Here we collect the mean nearest-neighbour distance and density of 17 crystals of space group P6_3mc. The values come from calculations with LDA, run in VASP. The formula alone gives the mean atomic mass. No calculation is needed for it.

```
crystal	mean nearest-neighbour distance (Å)	mean atomic mass (u)	density (g/cm³)
GePb2C	2.4224	125	8.5
WSe2	2.5140	114	9.5
TaNiGe	2.4444	104	12.4
WN	2.1464	99	16.6
WSeS	2.4341	98	8.9
MoSeS	2.4252	69	6.3
HfTiC2	2.0168	63	7.8
TiNbFe4	2.4157	61	8.6
GaIn3N4	2.0066	59	7.0
VSbC2	2.0089	49	6.1
K2SeO	2.3525	43	3.2
TiNbC2	2.0706	41	5.6
NaLi2Sb	2.8045	40	3.1
Na2SeO	2.2460	35	3.4
Li2SeO	2.1021	27	3.6
SiC	1.8779	20	3.3
AlB2N3	1.5880	15	3.5
```

The density and the mean atomic mass tend to rise together. A higher density usually goes with a higher mean atomic mass. Li2SeO and K2SeO go against this trend. Li2SeO has the higher density of the two, 3.6 g/cm³ against 3.2 g/cm³. Yet its mean atomic mass is lower: 27 u against 43 u. K2SeO has heavier atoms, yet it is less dense than Li2SeO. Its atoms take up more room, at 22.8 Å³ against 12.5 Å³. That accounts for the difference.